**Calculated transverse speed of sound and longitudinal speed of sound of crystals that contain potassium**

The table below lists the transverse speed of sound and longitudinal speed of sound of 12 crystals that contain potassium, as calculated with SevenNet-l3i5 in SevenNet 0.13.0.

| crystal | transverse speed of sound (km/s) | longitudinal speed of sound (km/s) |
|---|---|---|
| KRu2BiO6 (Imm2) | 1.68 | 5.0 |
| K2MgZnF6 (Fm-3m) | 3.30 | 5.9 |
| K2TaSbO6 (P4/mmm) | 4.31 | 7.2 |
| K4Ag2SbAs (Amm2) | 1.45 | 2.7 |
| K2NbBiO6 (Fm-3m) | 3.86 | 6.5 |
| CsKSiF6 (F-43m) | 1.25 | 2.6 |
| KLiTa2O6 (Cmmm) | 3.87 | 6.4 |
| RbKNb2O6 (P4/mmm) | 4.59 | 7.9 |
| CsK3Br4 (Im-3m) | 1.42 | 2.7 |
| KLiTa2O6 (R3) | 2.14 | 4.0 |
| RbKCd2F6 (Fm-3m) | 2.33 | 4.5 |
| K2Na2I2O (I4/mmm) | 1.57 | 3.0 |

Among all entries, RbKNb2O6 shows the highest longitudinal speed of sound and CsKSiF6 the lowest longitudinal speed of sound, with values of 7.9 km/s and 2.6 km/s respectively. Comparing the columns shows that a higher longitudinal speed of sound mostly accompanies a higher transverse speed of sound, even if the pattern has exceptions. Not every pair fits the tendency. The transverse speed of sound of KLiTa2O6 (Cmmm) (3.87 km/s) is higher than that of K2NbBiO6 (3.86 km/s), but the longitudinal speed of sound of KLiTa2O6 (Cmmm), 6.4 km/s, is lower than the 6.5 km/s found for K2NbBiO6. Averaged over the 7 crystals that contain oxygen, the longitudinal speed of sound is 5.7 km/s. For the rest of the table the mean is 3.7 km/s.